## Results for crystals that contain scandium: formation energy, Poisson's ratio and bulk modulus

The table lists the formation energy, Poisson's ratio and bulk modulus of 14 crystals that contain scandium, calculated with SevenNet-0 in SevenNet.

```
crystal         structure  formation energy (eV/atom)  Poisson's ratio  bulk modulus (GPa)
ScZnInO4              R3m                      -2.224             0.35              146.49
ScInCu2O4           P-3m1                      -1.791             0.38              128.78
Y3ScZrHfO10            Cm                      -3.538             0.35              143.34
Sc3GaN4            P4/mmm                      -1.497             0.27              225.68
ScTlS2           P6_3/mmc                      -1.389             0.32               42.15
Sc2GaInO6             R32                      -2.597             0.34              171.23
ScPd3          Cu3Au type                      -0.888             0.37              142.73
ScInN2              P-4m2                      -0.829             0.34              129.35
Sc3C2I              P-3m1                      -0.849             0.27              103.05
YScIn                P3m1                      -0.397             0.42               55.54
ScGaAu2Se4          P-3m1                      -0.712             0.40               52.57
Sc2In4O9               Cm                      -2.173             0.38              156.74
ScAlGa4In2O12          P1                      -2.160             0.32              139.31
ScNi2Ge2           I4/mmm                      -0.616             0.42              128.15
```

The formation energy of YScIn, -0.397 eV/atom, is the highest in the table, and that of Y3ScZrHfO10, -3.538 eV/atom, is the lowest. On the whole, the formation energy falls as the bulk modulus rises, though not in every case. The tendency does not hold for Sc3GaN4 and Y3ScZrHfO10: the bulk modulus of Sc3GaN4 is higher (225.68 GPa against 143.34 GPa), but its formation energy, -1.497 eV/atom, is higher than that of Y3ScZrHfO10, -3.538 eV/atom.